### Computed maximum shift of a host atom, outward shift of the neighbours and defect formation energy for point defects in crystals that contain palladium

Using VASP 6.6.1, the maximum shift of a host atom, outward shift of the neighbours and defect formation energy were calculated at the r2SCAN level for 11 point defects in crystals that contain palladium, and the values are summarised in the following table.

```
crystal   crystal structure                                                 defect  max. shift of a host atom (Å)  mean outward shift of neighbours (Å)  defect formation energy (eV)
Y3Pd4                   R-3       Y-on-Pd antisite (site 2 of 3), cell of 28 atoms                          0.428                                 0.280                          3.57
CdPd5As              P4/mmm                    Cd-on-As antisite, cell of 28 atoms                          0.121                                 0.120                          2.33
Ca2Pd3Ge               R-3m                    Ca-on-Ge antisite, cell of 24 atoms                          0.119                                 0.105                          2.58
CuPd              CsCl type                    Pd-on-Cu antisite, cell of 32 atoms                          0.059                                 0.059                          0.89
Al3Pd2                P-3m1                    Al-on-Pd antisite, cell of 30 atoms                          0.175                                 0.051                          0.01
PdS                  P4_2/m             Pd vacancy (site 2 of 3), cell of 31 atoms                          0.054                                 0.029                          2.68
PdPtSi         half-Heusler                    Pd-on-Pt antisite, cell of 24 atoms                          0.021                                 0.021                          0.25
Li2CdPd             Heusler                           Pd vacancy, cell of 31 atoms                          0.135                                -0.040                          1.19
LiPd7                 Fm-3m  Pd vacancy (next to 2 Li and 10 Pd), cell of 31 atoms                          0.054                                -0.045                          1.26
MnPd              CsCl type                           Pd vacancy, cell of 31 atoms                          0.081                                -0.080                          0.68
YPdBi          half-Heusler                     Y-on-Bi antisite, cell of 24 atoms                          0.091                                -0.091                          2.84
```

The outward shift of the neighbours gives no useful indication of the defect formation energy for the crystals listed here. Of the crystals considered, the Y-on-Pd antisite in Y3Pd4 has the highest defect formation energy, at 3.57 eV, whereas the Al-on-Pd antisite in Al3Pd2, at 0.01 eV, has the lowest. Defect energies refer to neutral defects and to atoms exchanged with the pure elements.